Values of work function and surface energy in films that contain gold

The work function and surface energy of 12 films that contain gold are given in the table. All of them were obtained from calculations with r2SCAN in VASP 6.6.1.

\begin{tabular}{lrrrr}
\hline
crystal & crystal structure & film & work function (eV) & surface energy (J/m²) \\
\hline
AgAu2Pt3(100) & C2 & 9.3 Å & 5.451 & 1.20 \\
BaAu2Sn2(100) & P4/nmm & 4.8 Å & 3.412 & 0.60 \\
BaAu5(10-10) & P6/mmm & 12.0 Å & 4.702 & 0.96 \\
AuSn4(010) & Ccce & 5.9 Å & 3.793 & 0.37 \\
CuAuPdSn2(11-20) & P3m1 & 8.9 Å & 4.561 & 0.73 \\
SrZnAu5(100) & I-4m2 & 10.7 Å & 4.509 & 0.91 \\
Ag6Au7(10-11) & R-3m & 9.3 Å & 4.581 & 0.85 \\
In8Ag3Au(111) & Pm-3m & 3.8 Å & 4.228 & 0.55 \\
Ta8Au(001) & I4/mmm & 3.4 Å & 3.875 & 2.79 \\
In2Au(110) & antifluorite & 4.6 Å & 4.221 & 0.64 \\
TiAu4(100) & I4/m & 12.9 Å & 5.046 & 1.63 \\
Y5AuTe4(001) & I4/m & 6.1 Å & 3.243 & 0.54 \\
\hline
\end{tabular}

There is a tendency for a higher surface energy to go with a larger work function. It is a tendency, not a strict rule. Compare Ta8Au(001) with Ag6Au7(10-11): the surface energy is 2.79 J/m² for Ta8Au(001) and 0.85 J/m² for Ag6Au7(10-11), so Ta8Au(001) has the higher surface energy. Even so, its work function of 3.875 eV is smaller than the 4.581 eV of Ag6Au7(10-11). Averaged over the 3 crystals that contain silver, the work function is 4.753 eV. For the remaining crystals the mean is 4.151 eV.